What follows is a table of lattice parameter a and minimum direct gap for 6 crystals with the antifluorite structure, computed with SIESTA 5.4.2 at the PW91 level. Unlike the other columns, the mean atomic mass is not calculated in these runs. It is derived from the formula alone.

```
crystal	a (Å)	minimum direct gap (eV)	mean atomic mass (u)
Mg2Si	6.3991	1.902	25.56
Mg2Ge	6.4488	0.992	40.41
Na2Se	6.8647	2.100	41.65
K2Se	7.6834	2.387	52.39
Rb2S	7.7995	2.439	67.67
Rb2Se	8.0044	2.294	83.30
```

The minimum direct gaps and lattice parameters a in the table broadly rise together, so that a crystal with a larger minimum direct gap usually also has a larger lattice parameter a. Set against Mg2Ge, Mg2Si breaks the pattern: with 1.902 eV its minimum direct gap is larger than the 0.992 eV of Mg2Ge, but with 6.3991 Å its lattice parameter a is smaller than the 6.4488 Å of Mg2Ge. The minimum direct gap ranges from 0.992 eV for Mg2Ge up to 2.439 eV for Rb2S. For the 3 crystals that contain selenium, the mean minimum direct gap comes to 2.260 eV, against 1.778 eV for the other entries.